Table of band gap, volume per atom, maximum zone-centre phonon frequency without LO shift and density for crystals that contain barium

Values of band gap, volume per atom, maximum zone-centre phonon frequency without LO shift and density are given for 9 crystals that contain barium. All were calculated with PBEsol in the unnamed plane-wave code.

| crystal | band gap (eV) | volume per atom (Å³) | max. phonon at Γ, no LO shift (cm⁻¹) | density (g/cm³) |
|---|---|---|---|---|
| Ba2SrSi6 (C2/m) | 0.000 | 23.93 | 416 | 4.1 |
| BaWS4 (I4_1/a) | 1.399 | 27.46 | 479 | 4.5 |
| Ba5SeS4 (C2/m) | 1.951 | 32.38 | 211 | 4.6 |
| BaNaZr2O6 (P4/mmm) | 0.000 | 14.40 | 745 | 5.1 |
| Ba2CaTi3O9 (P4/mmm) | 1.812 | 12.12 | 807 | 5.5 |
| BaAsF (Cmcm) | 0.000 | 23.15 | 245 | 5.5 |
| Ba3As2O8 (R-3m) | 4.317 | 15.48 | 812 | 5.7 |
| BaSrHfSnO6 (P4_2/mmc) | 3.503 | 13.89 | 815 | 7.4 |
| Ba3HfSn2O9 (P-3m1) | 2.662 | 14.11 | 778 | 7.6 |

Where the volume per atom is larger, the maximum zone-centre phonon frequency without LO shift is mostly lower. An exception is BaWS4: its volume per atom is larger than that of BaAsF (27.46 Å³ against 23.15 Å³), but its maximum zone-centre phonon frequency without LO shift is higher (479 cm⁻¹ against 245 cm⁻¹). Volume per atom: 15.48 Å³ (Ba3As2O8) against 14.11 Å³ (Ba3HfSn2O9). Maximum zone-centre phonon frequency without LO shift: 812 cm⁻¹ (Ba3As2O8) against 778 cm⁻¹ (Ba3HfSn2O9). Here too the volume per atom of Ba3As2O8 is larger and its maximum zone-centre phonon frequency without LO shift is higher, contrary to the tendency.

PBEsol usually underestimates band gaps relative to measurement.